# Crystals of two elements and their longitudinal speed of sound, density, elastic constant C12 and Young's modulus

Listed here are 8 crystals of two elements together with their longitudinal speed of sound, density, elastic constant C12 and Young's modulus. The calculations used LDA as implemented in CP2K 2026.2.

```
crystal               longitudinal speed of sound (km/s)  density (g/cm³)  C12 (GPa)  Young's modulus (GPa)
Ca2Si (antifluorite)                               6.118              2.0      17.34                     65
Si3Ge (P3m1)                                       7.362              3.2      51.03                    154
Si5Sn3 (P-4m2)                                     5.625              4.3      27.21                    116
AlSb (zinc blende)                                 4.781              4.4      41.41                     81
Ge3Sn5 (P-43m)                                     4.064              5.9      36.20                     83
BSb (zinc blende)                                  6.089              6.3      61.82                    218
CaSn3 (Cu3Au type)                                 3.602              6.6      40.53                     63
LaBi (rock salt)                                   3.460              8.4      13.66                     80
```

The density is highest for LaBi and lowest for Ca2Si, at 8.4 g/cm³ and 2.0 g/cm³ respectively. On the whole, density runs against longitudinal speed of sound: where the longitudinal speed of sound is higher, the density tends to be lower. BSb and AlSb go against this: BSb has the higher longitudinal speed of sound of the two (6.089 km/s against 4.781 km/s), yet its density is higher, 6.3 g/cm³ against 4.4 g/cm³. Split by whether they contain silicon, the crystals differ in mean density: 3.2 g/cm³ for those 3, 6.3 g/cm³ for the others. Similar longitudinal speeds of sound (6.118 km/s for Ca2Si, 6.089 km/s for BSb) do not bring similar densities here: 2.0 g/cm³ against 6.3 g/cm³.